A table of change in volume per atom and distance to the site's neighbours for point defects in crystals that contain cadmium

What follows is a table of 8 point defects in crystals that contain cadmium with their change in volume per atom and distance to the site's neighbours, each value calculated with r2SCAN+rVV10 in the unnamed plane-wave code.

```
crystal,crystal structure,defect,change in volume (%),mean distance to neighbours (Å)
CdHg3Te4,P-43m,25% As,-6.48,2.579
GaCd2AgTe4,I-42m,"Pb-doped, cell of 32 atoms",2.46,2.976
CdCuAgSnSe4,I-4,"S-doped, cell of 40 atoms",-0.74,2.446
CdTe,zinc blende,"Zr-doped, cell of 32 atoms",0.87,2.854
Cd4Te3S,Pmm2,"Cl-doped, cell of 32 atoms",-0.14,2.823
CdSe,wurtzite,"Fe-doped, cell of 36 atoms",-1.22,2.462
CdCuAgSiTe4,I-4,20% Pb,3.65,3.077
BeCdGe2As4,I-4,"Sb-doped, cell of 40 atoms",1.70,2.692
```

Of all the crystals in the table, CdCuAgSiTe4 with 20% Pb has the largest change in volume per atom, at 3.65 %, while CdHg3Te4 with 25% As has the smallest, at -6.48 %. The distance to the site's neighbours follows the change in volume per atom fairly well, in the sense that crystals whose change in volume per atom is larger mostly have a larger distance to the site's neighbours too. An example that does not follow the pattern is S-doped CdCuAgSnSe4, whose change in volume per atom of -0.74 % exceeds the -6.48 % of CdHg3Te4 with 25% As, while the distance to the site's neighbours of S-doped CdCuAgSnSe4 (2.446 Å) is smaller than that of CdHg3Te4 with 25% As (2.579 Å). The mean change in volume per atom is 1.79 % for the 3 crystals that contain silver and -1.05 % for all the others.